# Calculated density of states near the Fermi level and degree of spin polarisation near the Fermi level of crystals that contain lanthanum

The following table summarises density of states near the Fermi level and degree of spin polarisation near the Fermi level for 6 crystals that contain lanthanum. The values were computed in VASP 6.6.1 at the r2SCAN level. All calculations were performed on structures relaxed with LDA. Unlike the other values, the mean atomic mass was not calculated but taken from the formula.

<table>
<tr><th>crystal</th><th>mean atomic mass (u)</th><th>DOS within 0.2 eV of the Fermi level (states/eV per atom)</th><th>degree of spin polarisation (%)</th></tr>
<tr><td>LaScTiAlO6 (R3)</td><td>35</td><td>0.519</td><td>100</td></tr>
<tr><td>La2MnRuO6 (Fm-3m)</td><td>53</td><td>0.302</td><td>29</td></tr>
<tr><td>La2TiMnO6 (Fm-3m)</td><td>48</td><td>0.278</td><td>96</td></tr>
<tr><td>LaMn2BiSb (P3m1)</td><td>116</td><td>0.476</td><td>0</td></tr>
<tr><td>La2AlFeO6 (Fm-3m)</td><td>46</td><td>0.693</td><td>35</td></tr>
<tr><td>LaCo3B (Pm-3m)</td><td>65</td><td>0.484</td><td>75</td></tr>
</table>

The degree of spin polarisation near the Fermi level is highest for LaScTiAlO6, with 100 %, and lowest for LaMn2BiSb, with 0 %. The degree of spin polarisation near the Fermi level and the mean atomic mass tend to move in opposite directions, a higher degree of spin polarisation near the Fermi level usually being accompanied by a lower mean atomic mass. One departure from this is found for La2TiMnO6 compared with La2AlFeO6. The degree of spin polarisation near the Fermi level is higher for La2TiMnO6 (96 % against 35 %), but the mean atomic mass is higher (48 u against 46 u).